The electron affinity and band gap in this table were calculated for 13 films with (10-10) faces with PBE0@PBE. The calculations were run in GPAW. Structural relaxation had been done earlier, with PBE.

```
crystal	crystal structure	film	electron affinity (eV)	band gap (eV)
C(10-10)	P6_3/mmc	4.4 Å, H-capped	0.50	4.10
Ca2PbF6(10-10)	P-3m1	10.4 Å	1.52	6.82
AlN(10-10)	wurtzite	13.5 Å	2.31	4.65
Al5GaN6(10-10)	P31m	9.4 Å	2.40	4.74
SiGe(10-10)	wurtzite	10.3 Å, H-capped	3.03	2.07
MgTe(10-10)	P6_3mc	12.0 Å	3.12	3.38
ZnS(10-10)	wurtzite	10.0 Å	3.14	4.09
GaP(10-10)	wurtzite	16.8 Å	3.21	2.79
Zn3TeSe2(10-10)	–	10 Å, Te at the surface	3.21	2.65
AlGa5N6(10-10)	P31m	9.6 Å	3.29	3.87
CdS(10-10)	wurtzite	7.3 Å	3.79	3.21
Zn3Se2O(10-10)	–	10 Å, O at the surface	3.96	2.64
MgCd2O3(10-10)	P-3m1	5.6 Å	4.57	2.55
```

Among these crystals, MgCd2O3(10-10) has the largest electron affinity, at 4.57 eV, and C(10-10) the smallest, at 0.50 eV. Crystals with a larger electron affinity mostly have a smaller band gap. For AlGa5N6(10-10) (electron affinity 3.29 eV, band gap 3.87 eV) and SiGe(10-10) (electron affinity 3.03 eV, band gap 2.07 eV), the tendency fails: the larger electron affinity belongs to AlGa5N6(10-10), yet its band gap is larger.